# Single layers that contain tellurium compared by mean nearest-neighbour distance, effective hole mass and effective electron mass

The table lists the mean nearest-neighbour distance, effective hole mass and effective electron mass of 6 single layers that contain tellurium, all calculated with PBEsol in GPAW 26.7.0.

| crystal | mean nearest-neighbour distance (Å) | hole mass (mₑ) | electron mass (mₑ) |
|---|---|---|---|
| In4TeSeS2 | 2.6033 | 0.23 | 0.204 |
| AlCuTe2 | 2.6508 | 0.38 | 0.196 |
| Mo4TeSeS6 | 2.4252 | 0.65 | 0.705 |
| Al2TeSe | 2.5189 | 0.22 | 0.433 |
| GeSnSb4Te8 | 2.9781 | 0.35 | 0.098 |
| Zr8TeSe3S12 | 2.5651 | 0.19 | 0.408 |

The mean nearest-neighbour distance is largest for GeSnSb4Te8 at 2.9781 Å and smallest for Mo4TeSeS6 at 2.4252 Å. Sorted by effective electron mass, the crystals stand in exactly the reverse order of that by mean nearest-neighbour distance, without exception.